We start from 14 sheets that contain tellurium. For each of them the table gives the band gap and effective electron mass, calculated at the PBE+D3(BJ) level with the unnamed plane-wave code.

```
crystal               form  band gap (eV)  electron mass (mₑ)
CdMoTeO6          2 layers          3.134                1.11
ZrHf2Te2S4    single layer          0.422                0.38
ZrGeTe4           2 layers          0.447                0.35
InTe              2 layers          0.968                0.32
GaTeCl            3 layers          2.183                0.32
GaInTe2           3 layers          0.526                0.28
ScSbTe3           2 layers          0.340                0.27
Ga3In3TeSe5   single layer          1.680                0.18
GaInTeSe          3 layers          0.671                0.15
In2TeSe           2 layers          0.781                0.14
InBi2SbTe4S2      2 layers          0.556                0.14
Bi3SbTe3Se3   single layer          0.869                0.10
Bi3SbTe5Se        2 layers          0.480                0.10
As2Te3            3 layers          0.530                0.07
```

The effective electron mass ranges from 0.07 mₑ for As2Te3 to 1.11 mₑ for CdMoTeO6. Sorting the crystals by effective electron mass does not bring any order into the band gap. Split the table into the 5 crystals that contain selenium and the rest. The mean effective electron mass is 0.13 mₑ in the first group and 0.36 mₑ in the second.